Using the unnamed code, I obtained the volume per atom and effective hole mass of 6 crystals of space group P2_1/c that contain carbon at the HSE06+D3(BJ) level. These calculated values are listed in the table. The mean atomic mass column requires no calculation, as it is determined by the formula of each crystal.

```
crystal       volume per atom (Å³)  hole mass (mₑ)  mean atomic mass (u)
MgH6C2                       8.216             2.0                  6.04
ZnH10C10N2F4                 9.791             4.3                 11.10
H3C8NOF2                    10.460             7.0                 11.14
TeH3C4                      13.005             1.0                 22.33
HC5SIO                      16.073             1.3                 26.22
As2TeH4C                    18.111             3.1                 36.69
```

The ranking by volume per atom coincides exactly with the ranking by mean atomic mass. Of the crystals in the table, As2TeH4C has the largest volume per atom, 18.111 Å³, and MgH6C2 has the smallest, 8.216 Å³.

The calculations do not indicate which of these crystals can be synthesized, and some of them are purely hypothetical.